Below are the volume per atom and band gap of 9 crystals of three elements. Each value was computed with PBEsol+D3 in SIESTA.

```
crystal  structure  volume per atom (Å³)  band gap (eV)
Rb2ClF      P4/mmm                29.442          4.808
K2HF        P4/mmm                19.541          3.924
SbOF          Pnma                15.620          2.981
BaB2S4          Cc                20.105          2.380
Lu2SO2        Ima2                15.929          2.208
RbPb2I5     I4/mcm                37.357          1.794
ZnSnO3         R3c                11.314          1.080
In4Se3S       P2_1                24.634          0.250
AgAuS         Cmcm                18.310          0.000
```

- Knowing the volume per atom of a crystal in this table does not allow a useful estimate of its band gap.
- Averaged over the 3 crystals that contain oxygen, the volume per atom is 14.288 Å³, compared with 24.898 Å³ for the rest.
- Of the crystals listed, RbPb2I5 has the largest volume per atom, 37.357 Å³, and ZnSnO3 has the smallest, 11.314 Å³.

Band gaps calculated with PBEsol+D3 are usually smaller than measured ones.